## Calculated density and elastic constant C33 of crystals of four elements

Calculations with VASP 6.6.1 at the PBEsol level yielded the density and elastic constant C33 reported below for 6 crystals of four elements.

| crystal | structure | density (g/cm³) | C33 (GPa) |
|---|---|---|---|
| TaMo2CN2 | P3m1 | 11.11 | 779.9 |
| LaAlInN3 | P3m1 | 6.99 | 327.6 |
| ZnHgTeS | R3m | 6.66 | 96.9 |
| Cd2SnSe2S | I4mm | 6.47 | 132.7 |
| Mg2ZnCdO4 | R-3m | 5.83 | 298.0 |
| K2Be2SbAs | P-6m2 | 3.27 | 52.9 |

In general, a higher elastic constant C33 goes along with a higher density in this set. Not all pairs follow the trend. For Mg2ZnCdO4, the elastic constant C33 is higher than for ZnHgTeS (298.0 GPa against 96.9 GPa), while the density of Mg2ZnCdO4 (5.83 g/cm³) is lower than that of ZnHgTeS (6.66 g/cm³). The density is highest for TaMo2CN2 (11.11 g/cm³) and lowest for K2Be2SbAs (3.27 g/cm³).